Defect formation energy and outward shift of the neighbours of point defects in crystals that contain oxygen from calculation

We calculated the defect formation energy and outward shift of the neighbours of 7 point defects in crystals that contain oxygen with PBEsol as implemented in VASP 6.6.1, and the table that follows reports the values obtained.

```
crystal    crystal structure                                     defect  defect formation energy (eV)  mean outward shift of neighbours (Å)
Na2NiO2                P-3m1                O vacancy, cell of 34 atoms                         2.266                                -0.001
MgGa2O4                 Imma        Ga-on-Mg antisite, cell of 28 atoms                         3.400                                -0.051
TiSnPb2O6               I4mm               Pb vacancy, cell of 29 atoms                         4.722                                 0.075
Bi2SO2                I4/mmm               Bi vacancy, cell of 24 atoms                         4.977                                 0.118
Ba2SO                   R-3m                O vacancy, cell of 27 atoms                         5.415                                 0.178
NaLiNb2O6                 R3  O vacancy (4-fold site), cell of 39 atoms                         5.899                                 0.033
ZrHfO4                P2_1/m  O vacancy (site 2 of 4), cell of 23 atoms                         5.959                                -0.061
```

Sorting the crystals by defect formation energy does not bring their outward shift of the neighbours into any recognizable order. The defect formation energy spans a range from 2.266 eV for the O vacancy in Na2NiO2 up to 5.959 eV for the O vacancy in ZrHfO4.

The defects are neutral, and their energies refer to atoms exchanged with the pure elements.